Calculated change in volume per atom and maximum gap near the Fermi level of point defects in crystals that contain indium

Listed are 10 point defects in crystals that contain indium together with their change in volume per atom and maximum gap near the Fermi level. The numbers come from calculations with PBEsol, run in the unnamed code.

\begin{tabular}{lrrrr}
\hline
crystal & crystal structure & defect & change in volume (\%) & max. gap near the Fermi level (eV) \\
\hline
In2Se3 & P6\_1 & Zn-doped, cell of 30 atoms & -3.621 & 0.85 \\
InP & wurtzite & Ru-doped, cell of 48 atoms & -1.264 & 0.62 \\
Mg2InAgTe4 & I-42m & Si-doped, cell of 32 atoms & -0.967 & 0.78 \\
AlGa2InAs4 & P-4m2 & Ti-doped, cell of 32 atoms & -0.892 & 0.45 \\
AlGaIn2N4 & Cm & 16.7\% Si & -0.460 & 0.73 \\
AlGa2In3P6 & C2 & Sn-doped, cell of 36 atoms & 0.654 & 1.04 \\
GaIn4P5 & R3m & Pb-doped, cell of 30 atoms & 1.642 & 0.30 \\
InCuO2 & R-3m & 12.5\% S & 3.205 & 0.46 \\
In2S3 & R-3c & 25\% Y & 3.314 & 1.23 \\
Sc6InN7 & C2/m & S-doped, cell of 28 atoms & 3.651 & 0.44 \\
\hline
\end{tabular}

Within this table, the change in volume per atom and the maximum gap near the Fermi level look unrelated. The maximum gap near the Fermi level spans a range from 0.30 eV for Pb-doped GaIn4P5 up to 1.23 eV for In2S3 with 25% Y, which mark the smallest and largest values in the set.